We calculated the surface energy and mean nearest-neighbour distance of 17 films with (110) faces with PET-MAD-S 1.6+D3(BJ), using UPET. The table shows the results.

```
crystal       crystal structure    film  surface energy (J/m²)  mean nearest-neighbour distance (Å)
NbAs(110)                I4_1md   7.3 Å                  2.392                               2.5465
TiPtGe(110)        half-Heusler  12.5 Å                  2.379                               2.5240
NbNO(110)                I4_1md   4.2 Å                  2.031                               1.8752
NbO2(110)                I4_1/a   3.4 Å                  1.655                               1.9291
GaP(110)            zinc blende   9.6 Å                  1.052                               2.3287
AlAs(110)           zinc blende   6.1 Å                  1.030                               2.4265
TiO2(110)              P4_2/mnm  12.9 Å                  0.851                               1.8617
InP(110)            zinc blende   8.4 Å                  0.841                               2.5187
GaCuS2(110)               I-42d   7.6 Å                  0.728                               2.2271
KF(110)               rock salt  11.3 Å                  0.591                               2.5874
InCuSe2(110)              I-42d   6.2 Å                  0.553                               2.4066
Ba2S3(110)               I4_1md   4.3 Å                  0.502                               2.6188
ZnTe(110)           zinc blende  15.3 Å                  0.486                               2.6047
AlAgTe2(110)              I-42d  11.0 Å                  0.458                               2.6240
HgSe(110)           zinc blende  10.9 Å                  0.327                               2.6250
CuI(110)            zinc blende   8.4 Å                  0.300                               2.5420
RbK2Cl3(110)             I4/mmm   9.5 Å                  0.208                               3.1227
```

The largest mean nearest-neighbour distance belongs to RbK2Cl3(110), at 3.1227 Å, while TiO2(110) has the smallest, at 1.8617 Å. The mean nearest-neighbour distance and the surface energy tend to move in opposite directions: a larger mean nearest-neighbour distance usually goes with a lower surface energy.

An exception is NbAs(110), whose mean nearest-neighbour distance of 2.5465 Å is larger than that of GaCuS2(110) (2.2271 Å), while its surface energy, 2.392 J/m², is higher than that of GaCuS2(110), 0.728 J/m². The mean nearest-neighbour distance is almost equal for NbNO(110) and TiO2(110), at 1.8752 Å and 1.8617 Å, while the surface energy differs clearly, at 2.031 J/m² and 0.851 J/m².